**Calculated gap between filled and empty levels and maximum atomic spin moment for antimony-doped crystals**

The following gap between filled and empty levels and maximum atomic spin moment of 10 antimony-doped crystals were calculated with CP2K at the PBE level. All crystal structures are those relaxed with PBEsol before the present runs.

\begin{tabular}{lrrrr}
\hline
crystal & crystal structure & defect & gap between filled and empty levels (eV) & max. spin moment of an atom (μB) \\
\hline
ZrTi2Pb3O9 & Pm & Sb-doped, cell of 30 atoms & 0.000 & 0.367 \\
TiSnO4 & F-43m & Sb-doped, cell of 24 atoms & 0.192 & 0.395 \\
SiGe2SnO8 & C2 & Sb-doped, cell of 24 atoms & 0.337 & 0.448 \\
SiO2 & P4\_32\_12 & Sb-doped, cell of 24 atoms & 0.803 & 0.466 \\
Zr2HfTiO8 & I-4 & Sb-doped, cell of 48 atoms & 0.198 & 0.478 \\
BaPbS2 & R-3m & Sb-doped, cell of 28 atoms & 0.000 & 0.510 \\
ZnSnSe2 & Pm & Sb-doped, cell of 32 atoms & 0.000 & 0.619 \\
CaPbF4 & R-3m & Sb-doped, −1\% biaxial strain in the (0001) plane, cell of 24 atoms & 0.306 & 0.960 \\
TiMnO3 & R-3 & Sb-doped, cell of 40 atoms & 0.265 & 4.616 \\
Mn3Cd2Te5 & R3m & Sb-doped, cell of 30 atoms & 0.000 & 4.793 \\
\hline
\end{tabular}

The table gives no sign of a systematic relation between gap between filled and empty levels and maximum atomic spin moment. The mean gap between filled and empty levels is 0.299 eV for the 6 crystals that contain oxygen and 0.076 eV for all others.